The shear modulus, transverse speed of sound, Poisson's ratio and density of crystals of space group Cm that contain selenium

The table below lists the shear modulus, transverse speed of sound, Poisson's ratio and density of 11 crystals of space group Cm that contain selenium. All values were calculated with r2SCAN using the unnamed code.

```
crystal,shear modulus (GPa),transverse speed of sound (km/s),Poisson's ratio,density (g/cm³)
Mg2HgSeS2,18,2.02,0.3552,4.4
Sn4TeSe2S5,25,2.25,0.2457,4.9
ZnCd3Te2SeS,17,1.77,0.3449,5.4
Cu2GeSe3,18,1.78,0.3757,5.5
Zn2HgSeS2,26,2.11,0.3287,5.8
Cu2HgSiTeSeS2,24,2.04,0.3305,5.9
Cd3HgTe2SeS,14,1.53,0.3605,6.0
Cu2HgGeTeSeS2,24,1.99,0.3311,6.1
ZnHgSe2,19,1.69,0.3457,6.8
ZnHg3Se4,16,1.46,0.3615,7.4
Hg4SeS3,14,1.36,0.3833,7.5
```

A tendency is seen for the transverse speed of sound to decrease as the density increases: crystals with a higher density mostly show a lower transverse speed of sound. An exception is provided by Cu2HgSiTeSeS2 and ZnCd3Te2SeS. The density is higher for Cu2HgSiTeSeS2, at 5.9 g/cm³ compared with 5.4 g/cm³, yet the transverse speed of sound of Cu2HgSiTeSeS2 is higher, at 2.04 km/s compared with 1.77 km/s. A mean density of 6.2 g/cm³ is obtained for the 8 crystals that contain mercury, as compared with 5.3 g/cm³ for the others.